**Calculated density of states near the Fermi level, volume per atom and lattice parameter c for a set of crystals with the hcp structure**

The table lists 10 crystals with the hcp structure. For each, the density of states near the Fermi level, volume per atom and lattice parameter c come from SCAN calculations run in GPAW.

```
crystal  DOS within 0.2 eV of the Fermi level (states/eV per atom)  volume per atom (Å³)  c (Å)
Ni                                                           1.081                  10.5   4.08
Os                                                           0.521                  13.5   4.25
Pd                                                           2.174                  14.9   4.60
Ag                                                           0.268                  17.1   4.78
Al                                                           0.409                  16.4   4.83
Hf                                                           0.707                  21.7   4.99
Sc                                                           1.941                  24.9   5.18
Nb                                                           1.335                  18.4   5.28
In                                                           0.437                  26.0   5.32
Tl                                                           0.404                  29.6   5.43
```

Sorting by density of states near the Fermi level does not sort the volume per atom in any recognizable way.